### Formation energy and lattice parameter c computed for a set of crystals of space group P4_2/mnm that contain fluorine

We calculated formation energy and lattice parameter c for 14 crystals of space group P4_2/mnm that contain fluorine. All values come from PBE+U calculations carried out in VASP.

| crystal | formation energy (eV/atom) | c (Å) |
|---|---|---|
| MnAu2F6 | −1.686 | 10.96 |
| MnHg2F6 | −2.116 | 10.78 |
| MnTl2F6 | −2.330 | 10.57 |
| CoPd2F6 | −1.716 | 10.07 |
| Na2VF6 | −3.129 | 10.06 |
| Mn2CuF6 | −2.577 | 9.95 |
| Mn2NiF6 | −2.764 | 9.77 |
| NaFe2F6 | −2.699 | 9.73 |
| FeCu2F6 | −2.077 | 9.66 |
| Mn3O2F4 | −2.548 | 9.41 |
| CoNi2F6 | −2.358 | 9.41 |
| Mg2NiF6 | −3.355 | 9.27 |
| Li2VF6 | −3.171 | 9.12 |
| Li2CrF6 | −2.965 | 9.01 |

- Among these crystals, MnAu2F6 has the largest lattice parameter c, 10.96 Å, and Li2CrF6 has the smallest, 9.01 Å.
- On the whole, formation energy and lattice parameter c rise together in this table: where the formation energy is higher, the lattice parameter c is mostly larger too.
- The comparison of CoNi2F6 with Na2VF6 runs against the tendency: the formation energy of CoNi2F6 is higher (−2.358 eV/atom against −3.129 eV/atom), whereas its lattice parameter c is smaller (9.41 Å against 10.06 Å).
- The comparison of FeCu2F6 with Mn2CuF6 also runs against the tendency. The formation energy of FeCu2F6 is higher (−2.077 eV/atom versus −2.577 eV/atom), but its lattice parameter c is smaller (9.66 Å versus 9.95 Å).
- The mean lattice parameter c is 10.24 Å for the 6 crystals that contain manganese and 9.54 Å for all other entries.